# Formation energy, effective electron mass and band gap of crystals that contain tantalum

We ran PBE+D3(BJ) calculations in GPAW for 10 crystals that contain tantalum, and the table gives their formation energy, effective electron mass and band gap.

| crystal | structure | formation energy (eV/atom) | electron mass (mₑ) | band gap (eV) |
|---|---|---|---|---|
| TaVMo2O11 | R3m | -2.16 | 0.82 | 1.30 |
| YTaBr4Cl4 | P2 | -1.65 | 2.01 | 1.33 |
| YTaBr5Cl3 | P1 | -1.61 | 1.94 | 1.35 |
| YTaBr8 | P2 | -1.51 | 1.69 | 1.40 |
| TaAsCl8 | P2 | -1.20 | 1.97 | 2.24 |
| Ta2PtP3F3 | Cm | -1.16 | 0.53 | 0.47 |
| TaSbCl8 | Cmmm | -1.10 | 0.58 | 1.09 |
| TaReMo2S8 | Pmm2 | -1.02 | 0.63 | 0.54 |
| Ta2Re2Se3S5 | Pm | -0.88 | 0.65 | 0.52 |
| Ta2Se5 | Pmmn | -0.33 | 0.52 | 0.47 |

There is a tendency for the effective electron mass to be larger in crystals whose band gap is larger. The tendency does not hold for YTaBr8 and YTaBr4Cl4. The band gap of YTaBr8 is larger, at 1.40 eV against 1.33 eV, but its effective electron mass is smaller: 1.69 mₑ against 2.01 mₑ. TaSbCl8 and Ta2Re2Se3S5 also go against the tendency. The band gap of TaSbCl8 is larger, at 1.09 eV compared with 0.52 eV for Ta2Re2Se3S5, but its effective electron mass is smaller, with 0.58 mₑ against 0.65 mₑ. For the effective electron mass, the two ends of the table are Ta2Se5 at 0.52 mₑ and YTaBr4Cl4 at 2.01 mₑ. Calculations like these leave open whether every crystal can be made, and a few of them exist only on paper.